# Table of layer spacing and mean nearest-neighbour distance for sheets that contain selenium

The table below lists the layer spacing and mean nearest-neighbour distance of 9 sheets that contain selenium, calculated with PBE+D3(BJ) in GPAW.

```
crystal,form,layer spacing (Å),mean nearest-neighbour distance (Å)
Mo2Se3S,2 layers,6.29,2.4642
GeSeS,"turned 180°, Se over Se",5.80,2.4787
TaInSe2S2,2 layers,5.86,2.5226
ZnSnSe2,4 layers,7.82,2.5618
TaSe2,"turned 180°, Se over Se",6.84,2.5975
Sn2Se3S,3 layers,5.99,2.6621
Sb2As2Te5Se,2 layers,9.73,2.8486
Sb2TeSeS,3 layers,9.50,2.8529
SnSb2Te2Se2,"parallel, Te over Sn",13.64,2.9235
```

The layer spacing ranges from 5.80 Å for GeSeS to 13.64 Å for SnSb2Te2Se2. A larger layer spacing mostly goes with a larger mean nearest-neighbour distance in this table. An exception: Mo2Se3S has a larger layer spacing than TaInSe2S2 (6.29 Å and 5.86 Å), but the mean nearest-neighbour distance of Mo2Se3S, 2.4642 Å, is smaller than that of TaInSe2S2, 2.5226 Å. The mean layer spacing is 10.96 Å over the 3 crystals that contain tellurium and 6.43 Å over the rest.